Calculated values of the band gap, density, formation energy and volume per atom are reported for 14 crystals that contain titanium. All calculations were performed with GPAW at the RPBE level.

| crystal | structure | band gap (eV) | density (g/cm³) | formation energy (eV/atom) | volume per atom (Å³) |
|---|---|---|---|---|---|
| TiSiO4 | Cmmm | 1.15 | 4.021 | −2.5046 | 9.63 |
| TiVC2 | P4/mmm | 0.00 | 5.224 | −0.6498 | 9.76 |
| TiN | rock salt | 0.00 | 5.250 | −1.5061 | 9.79 |
| Mg2TiSiO6 | R3 | 3.34 | 3.644 | −2.5802 | 10.05 |
| HfTiN2 | P4/mmm | 0.00 | 9.566 | −1.4705 | 11.04 |
| TiTa2C3 | I4/mmm | 0.00 | 11.130 | −0.7748 | 11.09 |
| TiCoNiMo | F-43m | 0.00 | 8.136 | −0.0309 | 13.34 |
| Sr2TiSnO6 | Fm-3m | 2.95 | 5.435 | −2.4558 | 13.38 |
| BaSrTiSnO6 | F-43m | 2.71 | 5.871 | −2.4336 | 13.79 |
| Ba2TiSnO6 | Fm-3m | 2.50 | 6.290 | −2.4211 | 14.18 |
| TiAlCoMo | F-43m | 0.00 | 6.417 | −0.0346 | 14.86 |
| TiSi2O6 | C222 | 4.03 | 2.245 | −2.6611 | 16.44 |
| TiO2 | P3_121 | 3.30 | 2.145 | −2.9119 | 20.61 |
| TiPb2O6 | C222 | 1.33 | 4.147 | −1.2567 | 24.84 |

Among the crystals listed, TiCoNiMo exhibits the highest formation energy, at −0.0309 eV/atom, while TiO2 exhibits the lowest, at −2.9119 eV/atom. In most cases, the formation energy is lower where the band gap is larger. One counterexample is found in BaSrTiSnO6, whose band gap is larger than that of TiSiO4 (2.71 eV against 1.15 eV) while its formation energy is higher (−2.4336 eV/atom against −2.5046 eV/atom). Averaged over the 8 crystals that contain oxygen, the formation energy amounts to −2.4031 eV/atom. The average over the rest of the table is −0.7444 eV/atom.

Calculations of this kind do not indicate whether all of the listed crystals can be prepared, and some have been proposed only in theory.